Using PBE in Elk, the densities of states near the Fermi level were calculated for 9 crystals that contain zinc, and the results are tabulated below. The mean atomic mass column follows directly from each formula and was not calculated.

```
crystal    structure  DOS within 0.2 eV of the Fermi level (states/eV per atom)  mean atomic mass (u)
MnZn3     Cu3Au type                                                       0.59                 62.77
LiZnPd2      Heusler                                                       0.18                 71.29
ZrZnAgC2       I-4m2                                                       0.44                 57.70
ZnAg            R-3m                                                       0.29                 86.62
ZnCd2Ag      Heusler                                                       0.24                 99.52
LaZnAg         P-6m2                                                       0.77                104.05
Zn2NiPd         Pmmm                                                       0.28                 73.97
ZnIn2Ag      Heusler                                                       0.40                100.72
Zn2CdNi       P4/mmm                                                       0.38                 75.47
```

Sorting by mean atomic mass does not bring the density of states near the Fermi level into any clear order. The density of states near the Fermi level of LaZnAg is the highest in the table, at 0.77 states/eV per atom, and that of LiZnPd2 the lowest, at 0.18 states/eV per atom.